Calculations with PET-MAD-S 1.6 in UPET gave the Debye temperature and formation energy shown here. The table contains 10 crystals of space group Pm that contain arsenic.

```
crystal         elastic Debye temperature (K)  formation energy (eV/atom)
GaAuAsP                                200.43                      -0.054
Ga2In2Sb3As                            226.50                      -0.256
AlGa2InBi2As2                          229.74                      -0.215
Al5InSb5As                             262.83                      -0.294
Al7Ga2InSb6As4                         288.23                      -0.347
Ga6Sb3AsP2                             301.84                      -0.304
Al2In2As3P                             312.96                      -0.500
Al4In2As5P                             328.01                      -0.533
Al2Ga4In2As5N3                         364.04                      -0.309
Ca12As3PN4                             442.84                      -1.286
```

The highest formation energy in the table belongs to GaAuAsP, at -0.054 eV/atom. The lowest belongs to Ca12As3PN4, at -1.286 eV/atom. Crystals with a higher Debye temperature mostly have a lower formation energy. This is a tendency, and exceptions occur. Al2Ga4In2As5N3 and Al2In2As3P go against this tendency. Al2Ga4In2As5N3 has the higher Debye temperature of the two (364.04 K against 312.96 K). Yet its formation energy is higher (-0.309 eV/atom against -0.500 eV/atom). For the 6 crystals that contain gallium, the formation energy averages -0.247 eV/atom. For all others it averages -0.653 eV/atom.